Below are net spin moments per atom for 6 crystals of space group R3. The values were computed with PBE0, using VASP. The calculations use structures relaxed earlier with PBEsol. Mean atomic mass is fixed by the formula and is not a calculated quantity. Synthesizability is not addressed here. Some of the crystals are known only on paper.

```
crystal    net moment per atom (μB)  mean atomic mass (u)
ScMn2BiO6                      0.80                 45.98
ScFeBi2O6                      0.50                 61.48
Ni3SeO6                        0.20                 35.10
Ni3TeO6                        0.20                 39.97
Ni3SO6                         0.20                 30.41
TiFe2PbO6                      0.00                 46.28
```

No clear connection between net spin moment per atom and mean atomic mass is apparent here.